### Band gaps of crystals that contain indium from calculation

The following table gives calculated values of band gaps for 8 crystals that contain indium. The calculations were carried out in FLEUR at the revPBE level. All calculations start from crystal structures that had been relaxed beforehand with PBE. Unlike the other columns, the mean atomic mass was not calculated but derived from the formula of each crystal. As a rule, revPBE underestimates band gaps compared with measurement.

\begin{tabular}{lrrr}
\hline
crystal & structure & band gap (eV) & mean atomic mass (u) \\
\hline
In2AsP & R3m & 0.000 & 84 \\
InAu3O2 & Pmma & 0.000 & 123 \\
ScAl2InN4 & P2/m & 1.904 & 34 \\
In3CoCu & P3m1 & 0.000 & 93 \\
Sc2InN3 & I4/mmm & 0.626 & 41 \\
GaIn2Sb3 & P3m1 & 0.000 & 111 \\
ScInN2 & P4/mmm & 0.459 & 47 \\
GaIn2P3 & P3m1 & 0.518 & 65 \\
\hline
\end{tabular}

A general tendency emerges from the data, in that a smaller band gap is usually found in crystals with a higher mean atomic mass. One pair that departs from this trend is GaIn2P3 and ScInN2. Although the mean atomic mass of GaIn2P3 is higher (65 u compared with 47 u), its band gap of 0.518 eV is larger than the 0.459 eV found for ScInN2. Averaged over the 3 crystals that contain scandium, the band gap comes to 0.996 eV, compared with 0.104 eV for the others.